Results: density and maximum zone-centre phonon frequency without LO shift for crystals of space group P6_3mc that contain sulfur

For 8 crystals of space group P6_3mc that contain sulfur I calculated the density and maximum zone-centre phonon frequency without LO shift with Stillinger-Weber, using LAMMPS. The results are in the table.

| crystal | density (g/cm³) | max. phonon at Γ, no LO shift (cm⁻¹) |
|---|---|---|
| ZnS | 4.098 | 474.0 |
| ZnHgS2 | 6.141 | 449.5 |
| Zn2SeS | 4.685 | 445.6 |
| Zn2TeS | 4.966 | 419.1 |
| Cd4HgS5 | 5.407 | 380.3 |
| Cd2SeS | 5.316 | 363.1 |
| HgS | 7.688 | 349.1 |
| Hg2SeS | 8.002 | 338.3 |

On the whole, the density is lower where the maximum zone-centre phonon frequency without LO shift is higher. ZnHgS2 and Zn2TeS go against this. ZnHgS2 has the higher maximum zone-centre phonon frequency without LO shift of the two, 449.5 cm⁻¹ compared with 419.1 cm⁻¹, but its density, 6.141 g/cm³, is higher than the 4.966 g/cm³ of Zn2TeS. I split the table: the 4 crystals that contain mercury average 6.809 g/cm³ in density, the remaining ones 4.766 g/cm³.